## Table of maximum shift of a host atom and outward shift of the neighbours for point defects in crystals that contain antimony

Calculated values of maximum shift of a host atom and outward shift of the neighbours for 13 point defects in crystals that contain antimony follow. Method: r2SCAN, program: VASP.

```
crystal	crystal structure	defect	max. shift of a host atom (Å)	mean outward shift of neighbours (Å)
Al3In2Sb3As2	Cm	Al vacancy (site 1 of 3), cell of 29 atoms	0.3	-0.212
In4Sb2AsP	Pm	As-on-Sb antisite (site 2 of 2), cell of 32 atoms	0.1	-0.130
Al12Sb2AsP9	Cm	P vacancy (site 4 of 6), cell of 23 atoms	0.5	-0.068
Al4Sb2AsP	R3m	Al-on-Sb antisite (site 2 of 2), cell of 32 atoms	0.1	-0.065
Al2GaSbAs2	P3m1	Al-on-Sb antisite, cell of 24 atoms	0.1	-0.041
Pt7Sb	Fm-3m	Pt-on-Sb antisite, cell of 32 atoms	0.0	-0.008
NiCuSb2	P-3m1	Cu-on-Ni antisite, cell of 36 atoms	0.1	0.038
Nb3Sb	Pm-3n	Sb-on-Nb antisite, cell of 32 atoms	0.1	0.044
LiSb	P4/mmm	Sb-on-Li antisite, cell of 32 atoms	0.1	0.082
GeSb2Te2Se2	–	Sb-on-Ge antisite, sheet, cell of 28 atoms	0.1	0.123
In6SbAs4P	Pm	In-on-As antisite (site 1 of 4), cell of 24 atoms	0.2	0.123
In2SbAs	P3m1	Sb-on-In antisite (next to 1 As and 3 Sb), cell of 36 atoms	0.3	0.125
Ga3In2Sb2P3	R3m	Sb-on-Ga antisite (next to 4 P), cell of 30 atoms	0.3	0.214
```

No clear relation between outward shift of the neighbours and maximum shift of a host atom appears in this table. Of all entries, the Sb-on-Ga antisite in Ga3In2Sb2P3 reaches the largest outward shift of the neighbours (0.214 Å), while the Al vacancy in Al3In2Sb3As2 has the smallest (-0.212 Å).